## Calculated band gap and volume per atom of crystals of four elements

We calculated the band gap and volume per atom for 12 crystals of four elements with optB88-vdW in SIESTA 5.4.2. The results are given in the table. Only the mean atomic mass was independent of the calculations, being fixed by the formula of each crystal.

| crystal | structure | band gap (eV) | volume per atom (Å³) | mean atomic mass (u) |
|---|---|---|---|---|
| TiSnAs2Se2 | Imm2 | 0.0 | 23.32 | 79.1 |
| In2CuAg3Au2 | Pmm2 | 0.0 | 18.64 | 126.3 |
| Pb2SeSO6 | Pm | 2.8 | 15.78 | 62.1 |
| ZrNi2GeN4 | Cm | 0.0 | 15.53 | 42.2 |
| Ni2Pd4Ge2Sn | Pm | 0.0 | 15.31 | 89.7 |
| CaSiBN | P4/nmm | 0.0 | 13.03 | 23.2 |
| CdCu2SnO4 | I4mm | 0.0 | 12.64 | 52.8 |
| MgZnFe2F10 | C2 | 1.1 | 12.58 | 28.0 |
| Na2TaNbO6 | P4/mmm | 1.6 | 12.52 | 41.6 |
| BaMgFeH6 | F-43m | 1.5 | 10.82 | 24.8 |
| SrAl2SnO6 | R32 | 0.5 | 10.79 | 35.6 |
| TiZn2GeO6 | R3 | 2.5 | 10.25 | 34.7 |

Reading down the column, we found the largest volume per atom for TiSnAs2Se2 (23.32 Å³) and the smallest volume per atom for TiZn2GeO6 (10.25 Å³). On the whole, the volume per atom was larger where the mean atomic mass was higher. For SrAl2SnO6 compared with CaSiBN, the tendency was reversed. The mean atomic mass was 35.6 u against 23.2 u, while the volume per atom was 10.79 Å³ against 13.03 Å³, so SrAl2SnO6 had the higher mean atomic mass and still the smaller volume per atom. Likewise, Ni2Pd4Ge2Sn did not follow the pattern. Its mean atomic mass was 89.7 u, higher than the 62.1 u of Pb2SeSO6, while its volume per atom was 15.31 Å³ and thus smaller than the 15.78 Å³ found for Pb2SeSO6.